## Calculated mean nearest-neighbour distance and elastic constant C13 of crystals of space group R3m

Calculated with PET-OMAD-S in UPET 0.3.1, the mean nearest-neighbour distance and elastic constant C13 of 14 crystals of space group R3m are collected in the table below.

| crystal | mean nearest-neighbour distance (Å) | C13 (GPa) |
|---|---|---|
| Ca4In4Sb3As | 2.93 | 23 |
| HgBiAs | 2.88 | 16 |
| Li4Ag2PbBi | 2.87 | 19 |
| ZrAgTeSe | 2.80 | 54 |
| Ga2In3Sb3As2 | 2.65 | 30 |
| ZnHgTeSe | 2.59 | 35 |
| Zn3Pt3Sn2 | 2.59 | 65 |
| Cd8TeSe4S3 | 2.58 | 39 |
| CdSnAsP | 2.56 | 39 |
| Hf4SeS7 | 2.54 | 21 |
| Si9Sn | 2.37 | 44 |
| NbWSiC | 2.27 | 202 |
| GaInSb2N4 | 2.10 | 94 |
| CuRh2N2Cl2 | 2.06 | 83 |

Of all entries, NbWSiC has the highest elastic constant C13 at 202 GPa, while HgBiAs has the lowest at 16 GPa. As a general tendency, a larger mean nearest-neighbour distance goes with a lower elastic constant C13 in this table. One exception: ZrAgTeSe has the larger mean nearest-neighbour distance (2.80 Å against 2.54 Å for Hf4SeS7), yet its elastic constant C13 (54 GPa) is higher than that of Hf4SeS7 (21 GPa).